# Results for elemental crystals: shear modulus, elastic constant C13 and bulk modulus

We calculated the shear modulus, elastic constant C13 and bulk modulus of 12 elemental crystals with MEAM, using LAMMPS 22 Jul 2025, and collected the results in this table.

```
crystal,shear modulus (GPa),C13 (GPa),bulk modulus (GPa)
Pt (hcp),75.15,230.2,288
Pd (hcp),52.82,139.8,195
Co (hcp),84.38,122.8,195
Al (hcp),32.17,49.9,78
Zr (P6/mmm),26.32,49.3,93
C (P6_3/mmc),298.77,44.3,444
Y (hcp),23.10,28.3,45
Mg (hcp),18.91,21.2,37
Mg (R-3m),18.75,20.9,37
Li (R-3m),5.41,6.4,14
Li (hcp),5.31,6.3,14
Si (P6_3/mmc),86.89,-38.5,101
```

At 230.2 GPa, the elastic constant C13 of Pt is the highest elastic constant C13 here. The lowest elastic constant C13 is that of Si, at -38.5 GPa. Crystals with a higher elastic constant C13 tend to have a higher bulk modulus as well. Mg (hcp) and Si go against the trend. With 21.2 GPa against -38.5 GPa, Mg (hcp) has the higher elastic constant C13, yet its bulk modulus of 37 GPa is lower than the 101 GPa of Si. The same happens with Pd and C: Pd has the higher elastic constant C13, 139.8 GPa versus 44.3 GPa, while its bulk modulus is lower, 195 GPa versus 444 GPa.